**Calculated elastic constant C12, elastic constant C44 and Young's modulus of crystals of space group P-4m2 that contain molybdenum**

The following values of elastic constant C12, elastic constant C44 and Young's modulus were calculated for 9 crystals of space group P-4m2 that contain molybdenum with SevenNet-0, using SevenNet 0.13.0.

| crystal | C12 (GPa) | C44 (GPa) | Young's modulus (GPa) |
|---|---|---|---|
| La2FeMoSi2 | 60.6 | 22.6 | 65 |
| VAl2Mo5 | 149.7 | 72.1 | 212 |
| MoSiC2 | 98.2 | 26.0 | 103 |
| AlPtMo6 | 158.5 | 51.2 | 215 |
| Al2WMo5 | 162.4 | 73.9 | 246 |
| Ca2FeMoSi2 | 60.1 | 30.8 | 67 |
| Al2RuMo5 | 178.0 | 56.7 | 206 |
| TaCo3Ru3Mo | 219.6 | 41.0 | 94 |
| Co3Rh3WMo | 223.4 | 77.7 | 125 |

The Young's modulus ranges from 65 GPa for La2FeMoSi2 to 246 GPa for Al2WMo5. The elastic constant C44 is mostly higher where the Young's modulus is higher, though not in every case. The tendency does not hold for AlPtMo6 and Co3Rh3WMo. Although AlPtMo6 has the higher Young's modulus, 215 GPa compared with 125 GPa, its elastic constant C44 of 51.2 GPa is lower than the 77.7 GPa of Co3Rh3WMo. For the 4 crystals that contain aluminium, the mean Young's modulus is 220 GPa. For the remaining crystals it is 91 GPa.